## Crystals that contain chromium: density of states near the Fermi level and degree of spin polarisation near the Fermi level

We calculated the density of states near the Fermi level and degree of spin polarisation near the Fermi level of 8 crystals that contain chromium with rSCAN, using VASP 6.6.1. The results are shown in the table below. These calculations did not relax the structures themselves. The structures had already been relaxed with PBEsol. The mean atomic mass in the table comes from the formula of each crystal, not from the calculations.

| crystal | structure | DOS within 0.2 eV of the Fermi level (states/eV per atom) | mean atomic mass (u) | degree of spin polarisation (%) |
|---|---|---|---|---|
| CrMoN2 | P-6m2 | 0.6 | 44.0 | 58 |
| HfTi2CrN4 | Pmmm | 0.4 | 47.8 | 2 |
| Ti4CrN5 | Immm | 0.4 | 31.3 | 7 |
| CrAuTe2 | P-3m1 | 0.3 | 126.0 | 35 |
| CrAs2O6 | P-31m | 0.3 | 33.1 | 9 |
| TaCr2AlSe6 | R3 | 0.3 | 78.6 | 43 |
| Nb4CrN5 | P-6m2 | 0.2 | 49.4 | 60 |
| Hf2Cr3N5 | I4/mmm | 0.2 | 58.3 | 1 |

If we compare the mean atomic mass with the degree of spin polarisation near the Fermi level, no clear pattern appears. Knowing one of them here does not tell us much about the other.